**Computed electron affinity and ionisation energy of sheets that contain sulfur**

Using optB88-vdW in CP2K 2026.2, we calculated the electron affinity and ionisation energy of 6 sheets that contain sulfur, which the table below summarizes. The geometries entering these calculations had been relaxed with r2SCAN+D3(BJ).

```
crystal             form  electron affinity (eV)  ionisation energy (eV)
WMoSe2S2        3 layers                   4.229                   5.265
Sb2S2O          2 layers                   3.829                   5.428
ZrHf2Te2S4      2 layers                   5.202                   5.703
ZrHf2Se4S2  single layer                   5.265                   6.106
HfS2            2 layers                   5.394                   6.736
ZrHfSn2S8   single layer                   5.596                   6.953
```

Values of the electron affinity lie between 3.829 eV, for Sb2S2O, and 5.596 eV, for ZrHfSn2S8. A higher ionisation energy is, in most cases, accompanied by a larger electron affinity. The trend does not hold for Sb2S2O and WMoSe2S2. Although the ionisation energy of Sb2S2O is higher (5.428 eV compared with 5.265 eV), its electron affinity is smaller, at 3.829 eV against 4.229 eV.